# Computed band gap and lattice parameter a of crystals of space group Pnma that contain oxygen

This table covers 7 crystals of space group Pnma that contain oxygen. Its columns show the band gap and lattice parameter a. Each value is the result of a calculation with HSE06, done in the unnamed plane-wave code.

```
crystal	band gap (eV)	a (Å)
YScO3	6.4	5.693
GdScO3	6.1	5.737
SrZnO2	3.8	5.848
Sr3SiO	0.8	7.135
ZnGeO3	4.0	5.071
Li2O	7.5	5.044
Y2O3	4.3	5.955
```

The band gap ranges from 0.8 eV for Sr3SiO up to 7.5 eV for Li2O. As a rule, the band gap goes down as the lattice parameter a goes up. It is a tendency, not a law. Not every crystal fits. GdScO3 has a larger lattice parameter a than ZnGeO3, 5.737 Å against 5.071 Å. Yet its band gap is larger, 6.1 eV against 4.0 eV.